**Calculated ionisation energy and minimum direct gap for films with (100) faces**

Here we report the ionisation energy and minimum direct gap for 17 films with (100) faces, all calculated with PBEsol using GPAW.

\begin{tabular}{lrrrr}
\hline
crystal & crystal structure & film & ionisation energy (eV) & minimum direct gap (eV) \\
\hline
SrAlGaSe4(100) & P4/nbm & 11.5 Å & 6.0 & 2.2 \\
Ga2O3(100) & C2/m & 17.9 Å & 7.2 & 2.1 \\
Si2CN4(100) & Aea2 & 5.5 Å & 6.5 & 3.7 \\
Te5Se(100) & C2 & 5.9 Å & 5.4 & 0.8 \\
Cd2SiSnP4(100) & I-4 & 8.6 Å & 5.1 & 1.0 \\
Ga3InO6(100) & – & 12 Å, In at the surface & 7.0 & 2.1 \\
SiGeSn(100) & Ima2 & 6.2 Å, H-capped & 4.6 & 1.1 \\
Si2Ge3Sn(100) & I-4m2 & 8.1 Å, H-capped & 4.4 & 0.8 \\
TlS(100) & I4/mcm & 7.7 Å & 5.7 & 1.3 \\
InBAsP(100) & Pmn2\_1 & 7.4 Å & 5.2 & 1.2 \\
ZnCd2Te3(100) & I-4m2 & 6.7 Å & 5.2 & 1.5 \\
BaHCl(100) & P4/nmm & 4.3 Å & 5.3 & 4.0 \\
SnO2(100) & P4\_2/mnm & 4.8 Å & 8.1 & 2.0 \\
ZrO2(100) & P4\_2/mnm & 9.7 Å & 7.6 & 4.0 \\
In2CuAgS4(100) & I-4 & 14.0 Å & 5.1 & 1.0 \\
TiAg4S4(100) & I-42m & 5.9 Å & 5.9 & 1.4 \\
GeO2(100) & Pbcn & 8.7 Å & 8.4 & 1.9 \\
\hline
\end{tabular}

The data show a tendency for the minimum direct gap to follow the ionisation energy, so crystals with a higher ionisation energy mostly show a larger minimum direct gap. GeO2(100) and BaHCl(100) run against this tendency: GeO2(100) has the higher ionisation energy (8.4 eV against 5.3 eV), yet its minimum direct gap is smaller (1.9 eV against 4.0 eV). Averaged over the 5 crystals that contain oxygen, the ionisation energy comes to 7.7 eV. The other crystals give a mean of 5.4 eV.